Given below: work function and density of states near the Fermi level of 7 films with (010) faces that contain palladium. All values were calculated with LDA, using SIESTA 5.4.2. Before these calculations, the structures had been relaxed with PBE.

```
crystal	crystal structure	film	work function (eV)	DOS within 0.2 eV of the Fermi level (states/eV per atom)
Fe6CoPd(010)	–	8 Å, Pd at the surface	5.0	1.01
PdPtSi2(010)	Pmc2_1	18.2 Å	4.9	0.41
MnZnPd4(010)	P2_1/m	8.3 Å	4.7	0.36
PdW2Si2Ge(010)	–	8 Å, Pd at the surface	4.6	0.56
PdSn(010)	Pnma	8.0 Å	4.5	0.45
TiPdSi2(010)	P2_1/m	5.3 Å	4.4	0.75
Hf3CoPd2Ge3(010)	Amm2	11.8 Å	3.7	0.52
```

There is no clear relation between the work function and the density of states near the Fermi level of these crystals. The density of states near the Fermi level is highest for Fe6CoPd(010) (1.01 states/eV per atom) and lowest for MnZnPd4(010) (0.36 states/eV per atom).